The table holds 12 crystals of space group R-3m with their density, elastic constant C44 and elastic constant C11, all calculated with PET-OMAD-S using UPET.

```
crystal  density (g/cm³)  C44 (GPa)  C11 (GPa)
HfTa4C5           14.319        214      502.8
TiMoN2             7.463        183      440.7
YTaS2              7.932         91      141.2
Ge2TeS             5.676         60      112.8
Sn2TeS             6.074         45       81.8
YCuO2              5.088         36      195.4
AlAg               6.948         34      129.0
Mg4GaSb            3.344         28       80.0
CsLuS2             5.747         25       63.0
LiYSe2             4.742         21       92.2
RbKH2              2.175          9       24.5
K4CdAs2            2.654          5       26.1
```

Crystals with a higher elastic constant C44 mostly have a higher density as well, though not in every case. Compare Ge2TeS and AlAg. The elastic constant C44 of Ge2TeS is higher (60 GPa against 34 GPa), and still its density is lower (5.676 g/cm³ against 6.948 g/cm³).